**Band gap and density for a set of crystals of space group I-4**

The table lists band gap and density for 17 crystals of space group I-4. All values were calculated with HSE06 in VASP 6.6.1.

\begin{tabular}{lrr}
\hline
crystal & band gap (eV) & density (g/cm³) \\
\hline
TiSiO4 & 5.93 & 1.9 \\
ZnAgAsO4 & 2.81 & 4.9 \\
CuAgHgSiSe4 & 0.94 & 6.1 \\
BeAg2SiS4 & 3.43 & 4.1 \\
Zn2GaAgS4 & 2.43 & 4.4 \\
InTlAg2S4 & 0.99 & 5.5 \\
SiPbO4 & 3.62 & 4.5 \\
ZnAgSbO4 & 2.06 & 5.0 \\
Mg2AlAgS4 & 3.48 & 2.9 \\
ZnAgPO4 & 3.53 & 4.5 \\
Ga4InSb4P & 0.86 & 5.4 \\
MgBeGe2P4 & 1.97 & 3.2 \\
AlGaAg2S4 & 2.73 & 4.3 \\
MgCu2GeSe4 & 1.42 & 4.9 \\
BeCu2GeTe4 & 0.81 & 5.8 \\
AlAu2BSe4 & 1.32 & 7.2 \\
Be2SiGeP4 & 1.58 & 3.0 \\
\hline
\end{tabular}

The band gap ranges from 0.81 eV for BeCu2GeTe4 to 5.93 eV for TiSiO4. A tendency is seen: as the band gap rises, the density mostly falls. Compare SiPbO4 (band gap 3.62 eV, density 4.5 g/cm³) with Be2SiGeP4 (band gap 1.58 eV, density 3.0 g/cm³). SiPbO4 has the larger band gap, yet the higher density. A further exception is found for ZnAgPO4 and MgBeGe2P4: ZnAgPO4 has the larger band gap (3.53 eV against 1.97 eV), yet its density is higher than that of MgBeGe2P4 (4.5 g/cm³ against 3.2 g/cm³). These calculations do not establish that every crystal listed can be made. Some of them exist only on paper.